The maximum atomic spin moment and maximum gap near the Fermi level shown here for 9 bismuth-doped crystals were not measured but calculated, with HSE06@PBE as implemented in GPAW. The calculations used structures that had previously been relaxed with PBE.

| crystal | crystal structure | defect | max. spin moment of an atom (μB) | max. gap near the Fermi level (eV) |
|---|---|---|---|---|
| SiGeS4 | I-4 | Bi-doped, cell of 30 atoms | 0.117 | 1.6 |
| ZrHfO4 | I-4m2 | Bi-doped, cell of 30 atoms | 0.175 | 3.2 |
| SiO2 | C2/c | Bi-doped, cell of 36 atoms | 0.161 | 4.3 |
| ZrO2 | P4_2/nmc | Bi-doped, cell of 24 atoms | 0.160 | 3.9 |
| MgF2 | Imma | Bi-doped, cell of 24 atoms | 0.320 | 4.9 |
| GeO2 | P4_12_12 | Bi-doped, cell of 24 atoms | 0.178 | 2.2 |
| MgTe | Cmc2_1 | Bi-doped, +1.5% biaxial strain in the (10-10) plane, cell of 32 atoms | 0.200 | 1.6 |
| HfGeO4 | P6_3mc | Bi-doped, cell of 36 atoms | 0.152 | 3.3 |
| HfO2 | P2_1/c | Bi-doped, cell of 24 atoms | 0.182 | 3.8 |

The 3 crystals that contain germanium had a mean maximum gap near the Fermi level of 2.4 eV, against 3.6 eV for the others. No clear relation between the maximum atomic spin moment and the maximum gap near the Fermi level was evident in this table.